Distance to the site's neighbours and maximum gap near the Fermi level across lanthanum-doped crystals

Below are 14 lanthanum-doped crystals with their distance to the site's neighbours and maximum gap near the Fermi level, each calculated with PBEsol using the unnamed code.

| crystal | crystal structure | defect | mean distance to neighbours (Å) | max. gap near the Fermi level (eV) |
|---|---|---|---|---|
| ThPtSn | half-Heusler | La-doped, cell of 24 atoms | 2.99 | 0.67 |
| HfNb3O6 | R-3 | La-doped, cell of 40 atoms | 2.32 | 1.09 |
| MgZnO2 | P3m1 | La-doped, cell of 36 atoms | 2.26 | 1.58 |
| YS2 | C2/m | La-doped, cell of 24 atoms | 2.88 | 1.68 |
| HfTi2VO8 | P2 | La-doped, cell of 48 atoms | 2.36 | 1.69 |
| SrTiO3 | I4/mcm | La-doped, cell of 40 atoms | 2.71 | 2.18 |
| Sr2GeO4 | Ama2 | La-doped, cell of 28 atoms | 2.26 | 2.23 |
| YCuO2 | R-3m | La-doped, cell of 28 atoms | 2.40 | 2.55 |
| SrSc2O4 | Cmcm | La-doped, cell of 42 atoms | 2.45 | 2.63 |
| Gd2O3 | P-3m1 | La-doped, cell of 30 atoms | 2.47 | 3.01 |
| CaHf2PbO6 | Imm2 | La-doped, cell of 40 atoms | 2.46 | 3.28 |
| ScNbO4 | P2/c | La-doped, cell of 24 atoms | 2.37 | 3.47 |
| Y3TaO7 | Cmcm | La-doped, cell of 44 atoms | 2.53 | 3.57 |
| Sc2O3 | C2/m | La-doped, cell of 30 atoms | 2.37 | 3.61 |

- The maximum gap near the Fermi level is largest for La-doped Sc2O3 (3.61 eV) and smallest for La-doped ThPtSn (0.67 eV).
- Across these entries, maximum gap near the Fermi level and distance to the site's neighbours vary without a clear connection.
- Mean maximum gap near the Fermi level: 3.24 eV for the 3 crystals that contain scandium, 2.14 eV for the rest.